### Density, mean nearest-neighbour distance and minimum direct gap in a set of crystals that contain silicon

The density, mean nearest-neighbour distance and minimum direct gap tabulated here were calculated for 13 crystals that contain silicon. The calculations used PBEsol and were run in the unnamed code.

```
crystal	structure	density (g/cm³)	mean nearest-neighbour distance (Å)	minimum direct gap (eV)
SiPbB2O6	R-3	5.65	1.538	4.68
SiGeO4	P-6m2	2.41	1.637	4.13
SiGe3O8	C2	3.51	1.700	3.74
HfZnSi2O7	C2	5.41	1.704	4.11
Si3GeO8	Cmmm	4.79	1.781	3.87
Si3GeO8	P2/m	4.79	1.790	3.85
SiGeO4	Pmn2_1	5.28	1.813	2.90
ZrTiSi2O8	Immm	4.61	1.839	1.31
MgGa2SiN4	I-42m	4.69	1.844	2.97
HfSiC2	R3m	7.39	1.963	1.20
Si7Ge3	Imm2	3.31	2.370	0.33
Si2Ge3	R3m	4.22	2.393	0.69
MgSiSe3	R-3	4.58	2.493	1.00
```

The largest mean nearest-neighbour distance in the table belongs to MgSiSe3 (2.493 Å). The smallest mean nearest-neighbour distance belongs to SiPbB2O6 (1.538 Å). There is a general tendency for the mean nearest-neighbour distance to be smaller where the minimum direct gap is larger, although the pattern is not strict. An exception is Si3GeO8 (Cmmm) compared with SiGe3O8: although the minimum direct gap of Si3GeO8 (Cmmm) is larger (3.87 eV against 3.74 eV), its mean nearest-neighbour distance is larger (1.781 Å against 1.700 Å).

Whether every one of these crystals can actually be made is not something these calculations show. Some are known only on paper.